**Density of states near the Fermi level and change in volume per atom in a set of nitrogen-doped crystals**

For 9 nitrogen-doped crystals, I computed the density of states near the Fermi level and change in volume per atom with the unnamed plane-wave code at the PBEsol level, and the results are collected in the following table.

| crystal | crystal structure | defect | DOS within 0.4 eV of the Fermi level (states/eV per atom) | change in volume (%) |
|---|---|---|---|---|
| BaRuO3 | P6_3/mmc | N-doped, cell of 30 atoms | 0.619 | 0.4 |
| V2AlC | P6_3/mmc | N-doped, cell of 32 atoms | 0.551 | -0.4 |
| IrO2 | P4_2/mnm | N-doped, cell of 24 atoms | 0.438 | 0.0 |
| InP | rock salt | N-doped, cell of 32 atoms | 0.434 | -1.1 |
| NbC | rock salt | N-doped, cell of 54 atoms | 0.365 | -0.1 |
| Nb4O5 | P4_2/nmc | N-doped, cell of 36 atoms | 0.341 | -0.2 |
| Cu3AsS4 | I-42m | N-doped, cell of 32 atoms | 0.337 | -3.1 |
| TaC | rock salt | N-doped, cell of 32 atoms | 0.295 | -0.2 |
| NbB | Cmcm | N-doped, cell of 28 atoms | 0.292 | 0.8 |

The density of states near the Fermi level ranges from 0.292 states/eV per atom for N-doped NbB to 0.619 states/eV per atom for N-doped BaRuO3. The density of states near the Fermi level does not follow the change in volume per atom in any evident way here.